Calculations with PBEsol, performed in CP2K, provide the formation energies of 9 crystals of space group P2/c, which are shown in the table. Unlike the other columns, the mean atomic mass is not calculated but is fixed by the chemical formula.

| crystal | formation energy (eV/atom) | mean atomic mass (u) |
|---|---|---|
| MgWO4 | -2.571 | 45.4 |
| YTaO4 | -3.407 | 55.6 |
| YTaS4 | -1.467 | 66.3 |
| SiGe | 0.182 | 50.4 |
| TiTaSi4 | -0.631 | 56.9 |
| NiWO4 | -1.799 | 51.1 |
| LaTaO4 | -3.333 | 64.0 |
| ScTaO4 | -3.348 | 48.3 |
| NbInO4 | -2.274 | 45.3 |

In this set, SiGe stands at the top in formation energy, with 0.182 eV/atom, and YTaO4 at the bottom, with -3.407 eV/atom. Sorting the crystals by mean atomic mass reveals no consistent pattern in their formation energy.